### Mean nearest-neighbour distance, elastic constant C33 and elastic constant C44 for crystals of space group P3m1 that contain sulfur

Calculated values (PET-OMAD-S, UPET) of the mean nearest-neighbour distance, elastic constant C33 and elastic constant C44 are tabulated for 15 crystals of space group P3m1 that contain sulfur.

| crystal | mean nearest-neighbour distance (Å) | C33 (GPa) | C44 (GPa) |
|---|---|---|---|
| Hg4Te2SeS | 2.68 | 78 | 10 |
| AgGaS2 | 2.43 | 182 | 11 |
| CdHg5Te3S3 | 2.63 | 80 | 11 |
| Hg3SeS2 | 2.56 | 86 | 12 |
| CdHgS2 | 2.53 | 93 | 12 |
| Mg3TeS2 | 2.50 | 78 | 12 |
| Cd6Te2SeS3 | 2.59 | 83 | 13 |
| Mg3Cd3Se2S4 | 2.50 | 86 | 14 |
| Mg2HgS3 | 2.46 | 86 | 15 |
| Zn2Cd2TeS3 | 2.44 | 115 | 16 |
| Zn2Hg2TeS3 | 2.44 | 117 | 16 |
| Zn2CdHgS4 | 2.39 | 125 | 20 |
| Zn7CdTe2S6 | 2.37 | 120 | 22 |
| Ti2WMoSe2S2 | 2.45 | 319 | 157 |
| TiMoSeS | 2.45 | 327 | 157 |

Of all entries, the mean nearest-neighbour distance is largest for Hg4Te2SeS, at 2.68 Å, and smallest for Zn7CdTe2S6, at 2.37 Å. The elastic constant C33 and the mean nearest-neighbour distance tend to move in opposite directions. Against the tendency, the mean nearest-neighbour distance of TiMoSeS is larger than that of Zn7CdTe2S6 (2.45 Å against 2.37 Å), although TiMoSeS has the higher elastic constant C33 (327 GPa against 120 GPa). The tendency is also not followed by Hg3SeS2 when compared with Mg3TeS2. Although a higher elastic constant C33 is recorded for Hg3SeS2 (86 GPa, against 78 GPa for Mg3TeS2), its mean nearest-neighbour distance of 2.56 Å is larger than that of Mg3TeS2, which is 2.50 Å.